The table lists 11 point defects in crystals that contain thallium with their distance to the site's neighbours and change in volume per atom. All values were calculated with SevenNet-l3i5 in SevenNet.

| crystal | crystal structure | defect | mean distance to neighbours (Å) | change in volume (%) |
|---|---|---|---|---|
| TlBi2 | P6/mmm | Cd-doped, cell of 36 atoms | 3.68 | -0.1 |
| BaMg2Tl | Heusler | Sn-doped, cell of 32 atoms | 3.39 | -0.6 |
| NaCa2TlI6 | Amm2 | Cl-doped, cell of 30 atoms | 3.10 | -1.7 |
| Li2MgTl | Heusler | 25% Zn | 2.85 | -2.4 |
| Mn2GaTlCo4 | R-3m | Fe-doped, cell of 32 atoms | 2.73 | 0.2 |
| GaTlTe2 | I4/mcm | Ge-doped, cell of 32 atoms | 2.72 | 0.1 |
| InTlSe2 | I4/mcm | Zn-doped, cell of 32 atoms | 2.55 | -1.0 |
| Tl3SbS3 | R3m | P-doped, cell of 28 atoms | 2.51 | -1.0 |
| ZnGaTlO4 | R3m | F-doped, cell of 28 atoms | 2.04 | 1.5 |
| AlTlF4 | I4/mcm | Ge-doped, cell of 24 atoms | 1.94 | 4.6 |
| Tl3AsO4 | P6_3 | Si-doped, cell of 32 atoms | 1.66 | -2.3 |

Knowing the change in volume per atom of a crystal here does not tell us much about its distance to the site's neighbours. The change in volume per atom ranges from -2.4 % for Li2MgTl with 25% Zn to 4.6 % for Ge-doped AlTlF4.